# Mean nearest-neighbour distance and formation energy of crystals that contain osmium

Below are mean nearest-neighbour distance and formation energy of 11 crystals that contain osmium. They come from MACE-MPA-0 calculations run in MACE. Unlike the other columns, the mean atomic mass follows from the formula and was not calculated.

```
crystal	mean nearest-neighbour distance (Å)	mean atomic mass (u)	formation energy (eV/atom)
Fe5Pt2Os (Cmmm)	2.6296	107.5	-0.0099
Zr2CuOs (P4/mmm)	2.8379	109.1	-0.3303
CoNiOsSi6 (Imm2)	2.3454	52.9	-0.3634
CaOsSe3 (I4/mcm)	2.6200	93.4	-0.5694
LaOs4P12 (Im-3)	2.3725	74.8	-0.6369
Hg2Os2O7 (Fd-3m)	2.0356	81.2	-0.9216
OsO2 (rutile)	1.9708	74.1	-1.0575
MgOsO3 (R-3c)	1.9722	52.5	-1.6020
Li2NbOsO6 (R-3)	1.9808	39.3	-2.0244
Sr2OsGeO6 (Fm-3m)	2.1012	53.4	-2.0492
Sr2GaOsO6 (Fm-3m)	2.1456	53.1	-2.1500
```

- Of all entries, Zr2CuOs has the largest mean nearest-neighbour distance (2.8379 Å). OsO2 has the smallest (1.9708 Å).
- Where the mean atomic mass is higher, the mean nearest-neighbour distance is usually larger too.
- Hg2Os2O7 and CoNiOsSi6 go against the tendency. The mean atomic mass is higher for Hg2Os2O7, at 81.2 u against 52.9 u. Its mean nearest-neighbour distance is still smaller, at 2.0356 Å against 2.3454 Å.